Calculations with PET-OMat-S in UPET 0.3.1 gave the maximum zone-centre phonon frequency without LO shift and density of 14 crystals that contain aluminium, which are listed in the table. No calculation was needed for the mean atomic mass, which followed from the formula.

| crystal | structure | max. phonon at Γ, no LO shift (cm⁻¹) | density (g/cm³) | mean atomic mass (u) |
|---|---|---|---|---|
| Al2GaInP4 | P-4m2 | 447 | 3.398 | 45.3 |
| TiAlC2 | P4/mmm | 626 | 4.098 | 24.7 |
| AlSbAs2 | P-4m2 | 301 | 4.331 | 74.6 |
| Al2Ga3As5 | R3m | 366 | 4.467 | 63.8 |
| AlBSb2 | P3m1 | 512 | 4.846 | 70.3 |
| Al7Pt | Fm-3m | 362 | 5.097 | 48.0 |
| ScAlInN3 | I4mm | 688 | 5.655 | 38.1 |
| TiAlMo | P3m1 | 309 | 5.819 | 56.9 |
| Al2CoCu | P4/mmm | 354 | 5.888 | 44.1 |
| YAlInN3 | Amm2 | 634 | 5.950 | 45.5 |
| Al7Ni2Cu3Ru2 | P4mm | 396 | 6.373 | 49.9 |
| AlAuPbAs2 | Pmmm | 266 | 6.842 | 116.2 |
| Sc4AlInIr2 | Pmmm | 299 | 7.707 | 88.3 |
| TaAlCoRu | Pmmm | 352 | 10.846 | 92.0 |

Where the mean atomic mass was higher, the maximum zone-centre phonon frequency without LO shift was mostly lower. AlBSb2 and Al2CoCu did not fit this. The mean atomic mass of AlBSb2 was higher (70.3 u against 44.1 u), but its maximum zone-centre phonon frequency without LO shift, 512 cm⁻¹, was higher than the 354 cm⁻¹ of Al2CoCu. The mean maximum zone-centre phonon frequency without LO shift was 311 cm⁻¹ for the 3 crystals that contain arsenic and 453 cm⁻¹ for the rest.